The table below lists the density of states near the Fermi level and maximum shift of a host atom of 7 point defects in crystals that contain titanium. I calculate all values with LDA in VASP.

| crystal | crystal structure | defect | DOS within 0.4 eV of the Fermi level (states/eV per atom) | max. shift of a host atom (Å) |
|---|---|---|---|---|
| ZrTiN | Pmn2_1 | Ti vacancy, cell of 23 atoms | 0.645 | 0.148 |
| TiNiSi2 | P4/mmm | Si-on-Ni antisite, cell of 32 atoms | 0.479 | 0.196 |
| HfTi2N2O | I4mm | Ti-on-Hf antisite, cell of 30 atoms | 0.452 | 0.072 |
| TiNb2Al9 | C2/m | Al vacancy (site 4 of 4), cell of 23 atoms | 0.450 | 0.077 |
| TiTaAl4 | Amm2 | Ta vacancy, cell of 35 atoms | 0.422 | 0.074 |
| TiPd2PtSi4 | Pm | Pd-on-Ti antisite, cell of 32 atoms | 0.380 | 0.169 |
| HfTiC2 | R-3m | C vacancy, cell of 27 atoms | 0.212 | 0.124 |

The density of states near the Fermi level ranges from 0.212 states/eV per atom for the C vacancy in HfTiC2 up to 0.645 states/eV per atom for the Ti vacancy in ZrTiN. Here the density of states near the Fermi level and the maximum shift of a host atom seem unrelated, at least in any way the table makes clear.